Given: the density of states near the Fermi level and Fermi velocity of 18 crystals that contain silver, as calculated with r2SCAN+rVV10 in VASP. All crystal structures had first been relaxed with r2SCAN. The mean atomic mass needs no calculation of the crystal. The formula gives it.

```json
[
  {"crystal": "Ag2HN (R3m)", "DOS within 0.2 eV of the Fermi level (states/eV per atom)": 0.2, "mean Fermi velocity (×10⁵ m/s)": 2.170, "mean atomic mass (u)": 57.69},
  {"crystal": "AlCu2Ag (F-43m)", "DOS within 0.2 eV of the Fermi level (states/eV per atom)": 0.3, "mean Fermi velocity (×10⁵ m/s)": 12.904, "mean atomic mass (u)": 65.49},
  {"crystal": "Ni2CuAg (F-43m)", "DOS within 0.2 eV of the Fermi level (states/eV per atom)": 1.0, "mean Fermi velocity (×10⁵ m/s)": 2.297, "mean atomic mass (u)": 72.20},
  {"crystal": "ScAg (CsCl type)", "DOS within 0.2 eV of the Fermi level (states/eV per atom)": 0.7, "mean Fermi velocity (×10⁵ m/s)": 5.296, "mean atomic mass (u)": 76.41},
  {"crystal": "Cu2AgSb (F-43m)", "DOS within 0.2 eV of the Fermi level (states/eV per atom)": 0.3, "mean Fermi velocity (×10⁵ m/s)": 6.480, "mean atomic mass (u)": 89.18},
  {"crystal": "VAg3 (Cu3Au type)", "DOS within 0.2 eV of the Fermi level (states/eV per atom)": 0.5, "mean Fermi velocity (×10⁵ m/s)": 3.936, "mean atomic mass (u)": 93.64},
  {"crystal": "GaAgTeSe (Cm)", "DOS within 0.2 eV of the Fermi level (states/eV per atom)": 0.4, "mean Fermi velocity (×10⁵ m/s)": 6.683, "mean atomic mass (u)": 96.04},
  {"crystal": "Nb2AgRu (P4/mmm)", "DOS within 0.2 eV of the Fermi level (states/eV per atom)": 0.9, "mean Fermi velocity (×10⁵ m/s)": 3.960, "mean atomic mass (u)": 98.69},
  {"crystal": "CuAg2Sn (P3m1)", "DOS within 0.2 eV of the Fermi level (states/eV per atom)": 0.3, "mean Fermi velocity (×10⁵ m/s)": 9.721, "mean atomic mass (u)": 99.50},
  {"crystal": "CdAg (CsCl type)", "DOS within 0.2 eV of the Fermi level (states/eV per atom)": 0.2, "mean Fermi velocity (×10⁵ m/s)": 15.624, "mean atomic mass (u)": 110.14},
  {"crystal": "InAg (P4/mmm)", "DOS within 0.2 eV of the Fermi level (states/eV per atom)": 0.3, "mean Fermi velocity (×10⁵ m/s)": 12.857, "mean atomic mass (u)": 111.34},
  {"crystal": "Ag3W (Cu3Au type)", "DOS within 0.2 eV of the Fermi level (states/eV per atom)": 2.1, "mean Fermi velocity (×10⁵ m/s)": 1.826, "mean atomic mass (u)": 126.86},
  {"crystal": "TlAgTe2 (I-4m2)", "DOS within 0.2 eV of the Fermi level (states/eV per atom)": 0.4, "mean Fermi velocity (×10⁵ m/s)": 8.538, "mean atomic mass (u)": 141.86},
  {"crystal": "TaAg (P4/nmm)", "DOS within 0.2 eV of the Fermi level (states/eV per atom)": 0.8, "mean Fermi velocity (×10⁵ m/s)": 4.424, "mean atomic mass (u)": 144.41},
  {"crystal": "AgIr (Cmmm)", "DOS within 0.2 eV of the Fermi level (states/eV per atom)": 1.1, "mean Fermi velocity (×10⁵ m/s)": 3.817, "mean atomic mass (u)": 150.05},
  {"crystal": "AgPt (R-3m)", "DOS within 0.2 eV of the Fermi level (states/eV per atom)": 0.4, "mean Fermi velocity (×10⁵ m/s)": 8.832, "mean atomic mass (u)": 151.48},
  {"crystal": "AgAu (WC type)", "DOS within 0.2 eV of the Fermi level (states/eV per atom)": 0.3, "mean Fermi velocity (×10⁵ m/s)": 13.574, "mean atomic mass (u)": 152.42},
  {"crystal": "AgAu2 (CdI2 type)", "DOS within 0.2 eV of the Fermi level (states/eV per atom)": 0.3, "mean Fermi velocity (×10⁵ m/s)": 13.634, "mean atomic mass (u)": 167.27}
]
```

Crystals with a higher density of states near the Fermi level mostly have a lower Fermi velocity. The tendency does not hold for TlAgTe2 against Ag2HN. With a density of states near the Fermi level of 0.4 states/eV per atom against 0.2 states/eV per atom, TlAgTe2 still has a Fermi velocity of 8.538 ×10⁵ m/s, which is higher than the 2.170 ×10⁵ m/s of Ag2HN. Of these, CdAg has the highest Fermi velocity (15.624 ×10⁵ m/s) and Ag3W the lowest Fermi velocity (1.826 ×10⁵ m/s).